### Results for films that contain tin: electron affinity and ionisation energy

The table lists the electron affinity and ionisation energy of 12 films that contain tin, calculated with PBE+D3(BJ) in VASP. Structures come from an earlier relaxation with PBE.

<table>
<tr><th>crystal</th><th>crystal structure</th><th>film</th><th>electron affinity (eV)</th><th>ionisation energy (eV)</th></tr>
<tr><td>Ca2Zn3SnSb4(10-11)</td><td>–</td><td>14 Å, Sn at the surface</td><td>3.32</td><td>3.674</td></tr>
<tr><td>Al8SiSnC4(11-20)</td><td>–</td><td>7 Å, Sn at the surface</td><td>4.06</td><td>4.129</td></tr>
<tr><td>Si2GeSnC2(11-20)</td><td>P3m1</td><td>7.1 Å</td><td>4.19</td><td>4.334</td></tr>
<tr><td>Si2Ge2SnC(010)</td><td>Cm</td><td>7.4 Å</td><td>4.28</td><td>4.578</td></tr>
<tr><td>SiSn(100)</td><td>Pmma</td><td>6.3 Å, H-capped</td><td>3.39</td><td>4.706</td></tr>
<tr><td>Cu2SnS3(010)</td><td>Cc</td><td>17.4 Å</td><td>4.89</td><td>4.909</td></tr>
<tr><td>SnSiO4(001)</td><td>P-42_1m</td><td>11.9 Å</td><td>5.21</td><td>5.271</td></tr>
<tr><td>SnSeS(110)</td><td>Imma</td><td>5.4 Å</td><td>4.80</td><td>5.706</td></tr>
<tr><td>ZnSnO3(100)</td><td>C2/m</td><td>19.0 Å</td><td>5.53</td><td>6.067</td></tr>
<tr><td>Sn3PbO8(010)</td><td>Cmmm</td><td>10.4 Å</td><td>6.96</td><td>7.207</td></tr>
<tr><td>SnO2(100)</td><td>rutile</td><td>7.2 Å</td><td>6.41</td><td>7.981</td></tr>
<tr><td>GeSnO4(100)</td><td>P-42_1m</td><td>7.0 Å</td><td>6.32</td><td>8.012</td></tr>
</table>

Sn3PbO8(010) has the largest electron affinity, at 6.96 eV. Ca2Zn3SnSb4(10-11) has the smallest, at 3.32 eV. The electron affinity mostly follows the ionisation energy. A crystal whose ionisation energy is higher usually also has a larger electron affinity. Compare SiSn(100) and Si2GeSnC2(11-20): the ionisation energy of SiSn(100) is higher (4.706 eV against 4.334 eV), while its electron affinity of 3.39 eV is smaller than the 4.19 eV of Si2GeSnC2(11-20). Among the 5 crystals that contain oxygen, the electron affinity averages 6.09 eV. The other crystals average 4.13 eV.